## Calculated maximum atomic spin moment and maximum gap near the Fermi level for point defects in crystals that contain selenium

The table below lists 6 point defects in crystals that contain selenium with their maximum atomic spin moment and maximum gap near the Fermi level, all calculated with RPBE in SIESTA 5.4.2. All structures had first been relaxed with PBEsol, and the calculations were then done on those structures.

```
crystal     crystal structure                            defect  max. spin moment of an atom (μB)  max. gap near the Fermi level (eV)
Cr2CdSe4               spinel        As-doped, cell of 28 atoms                              3.18                                0.25
InCuSe2                 I-42d                            25% Ti                              0.85                                0.36
Mg3Zn3SeS5               P3m1        Sb-doped, cell of 48 atoms                              0.55                                0.97
LaCuSeO                P4/nmm        Zr-doped, cell of 32 atoms                              0.52                                1.02
ZnSe              zinc blende  H interstitial, cell of 33 atoms                              0.34                                1.47
NaInSe2                  R-3m        As-doped, cell of 28 atoms                              0.30                                1.00
```

Among these crystals, As-doped Cr2CdSe4 has the largest maximum atomic spin moment, at 3.18 μB, and As-doped NaInSe2 the smallest maximum atomic spin moment, at 0.30 μB. Crystals with a larger maximum atomic spin moment mostly have a smaller maximum gap near the Fermi level, although this is a tendency rather than a strict rule. Not every pair follows this. Although Zr-doped LaCuSeO has a larger maximum atomic spin moment than As-doped NaInSe2 (0.52 μB against 0.30 μB), its maximum gap near the Fermi level is larger (1.02 eV against 1.00 eV).